### Calculated band gap, Debye temperature and elastic constant C13 for crystals of four elements

We used the unnamed code with PBE to calculate the band gap, Debye temperature and elastic constant C13 of 8 crystals of four elements, and the table summarizes what came out. Calculations of this kind do not show whether all of these crystals can be made, and some of them exist only on paper.

| crystal | structure | band gap (eV) | elastic Debye temperature (K) | C13 (GPa) |
|---|---|---|---|---|
| ScAlB2N4 | P-42m | 2.156 | 748.69 | 155.2 |
| Li2TaSbO6 | R3 | 3.007 | 592.39 | 89.6 |
| LuYAl2O6 | P-3m1 | 3.468 | 562.46 | 143.4 |
| Ba2GaSbO6 | P4/mmm | 0.000 | 486.21 | 77.8 |
| CaTiSeO2 | P3m1 | 0.662 | 399.59 | 69.2 |
| LaZr2CuO6 | P4/mmm | 0.752 | 396.87 | 112.8 |
| Ti2ZnGeO6 | R3 | 1.577 | 382.39 | 91.3 |
| LaZnSbS | P4/nmm | 0.000 | 163.63 | 29.9 |

The elastic constant C13 tends to follow the band gap, being higher for most crystals whose band gap is larger. Li2TaSbO6 and LaZr2CuO6 run against this tendency. Although the band gap of Li2TaSbO6 is larger, 3.007 eV as against 0.752 eV, its elastic constant C13 (89.6 GPa) is lower than that of LaZr2CuO6 (112.8 GPa).